### Calculated distance to the site's neighbours, change in volume per atom and substitution energy of point defects in crystals that contain bromine

The following table holds calculated values of the distance to the site's neighbours, change in volume per atom and substitution energy for 9 point defects in crystals that contain bromine. The calculations were done with PBE+D3(BJ) in VASP.

| crystal | crystal structure | defect | mean distance to neighbours (Å) | change in volume (%) | substitution energy (eV) |
|---|---|---|---|---|---|
| AuBr | P4_2/ncm | Se-doped, +1.2% biaxial strain in the (001) plane, cell of 32 atoms | 2.40 | -0.65 | 1.07 |
| Ti2BrN2Cl | R3m | Te-doped, cell of 24 atoms | 3.05 | 3.20 | 2.88 |
| Ru2I3Br3 | Amm2 | Se-doped, cell of 32 atoms | 2.35 | -0.83 | 0.51 |
| LiInI2Br2 | P2/m | Ge-doped, cell of 24 atoms | 2.80 | -1.56 | 1.39 |
| BiSbSe2Br2 | P2_1/m | As-doped, cell of 24 atoms | 2.73 | -0.81 | 1.46 |
| SbSBr | Pnma | As-doped, cell of 24 atoms | 2.73 | 0.61 | 1.85 |
| BiSbBr6 | R3 | Pb-doped, cell of 32 atoms | 3.02 | -0.13 | 0.66 |
| BiSBr | Pnma | Se-doped, cell of 24 atoms | 2.80 | 1.19 | 0.25 |
| CuIBr | P-4m2 | S-doped, cell of 24 atoms | 2.15 | -2.35 | 1.32 |

A tendency can be seen for the distance to the site's neighbours to be larger where the change in volume per atom is larger. An exception is seen with Se-doped AuBr and Ge-doped LiInI2Br2: Se-doped AuBr has the larger change in volume per atom (-0.65 % against -1.56 %), yet its distance to the site's neighbours (2.40 Å) is smaller than that of Ge-doped LiInI2Br2 (2.80 Å). Of all crystals listed, Te-doped Ti2BrN2Cl has the largest distance to the site's neighbours, at 3.05 Å, and S-doped CuIBr the smallest, at 2.15 Å.